For 9 films that contain cadmium, electron affinity, minimum direct gap and ionisation energy were computed using PBEsol in SIESTA 5.4.2, and the results are collected below. Geometries come from an earlier relaxation with r2SCAN.

```
crystal           crystal structure    film  electron affinity (eV)  minimum direct gap (eV)  ionisation energy (eV)
CdBiS2Br(100)                  C2/m  19.9 Å                   4.137                    0.823                     4.9
Cd5TeSe2S2(100)               I-4m2   8.6 Å                   4.191                    1.294                     5.5
HgCdTe2(110)                 Pmc2_1   8.0 Å                   3.931                    1.223                     5.2
Cd3TeSe2(110)                Cmc2_1   4.3 Å                   3.447                    2.430                     5.9
Cd5SeS4(11-20)                  R3m   6.2 Å                   3.979                    1.883                     5.9
Cd4Te2SeS(11-20)                R3m   4.4 Å                   3.458                    2.228                     5.7
Cs4CdAsP(11-20)                 R3m  15.5 Å                   1.266                    0.556                     1.8
CdHgTeS(11-20)                  R3m   4.4 Å                   3.553                    1.995                     5.5
Zn2CdHg2Te5(010)               Imm2   6.7 Å                   3.607                    1.361                     5.0
```

A larger minimum direct gap tends to come with a higher ionisation energy in this set. Compare Cd4Te2SeS(11-20) with Cd5SeS4(11-20). The minimum direct gap of Cd4Te2SeS(11-20) is 2.228 eV, that of Cd5SeS4(11-20) 1.883 eV, and yet the ionisation energy of Cd4Te2SeS(11-20) (5.7 eV) is lower than that of Cd5SeS4(11-20) (5.9 eV). Averaged over the 4 crystals that contain selenium, the minimum direct gap is 1.959 eV, against 1.192 eV for the rest.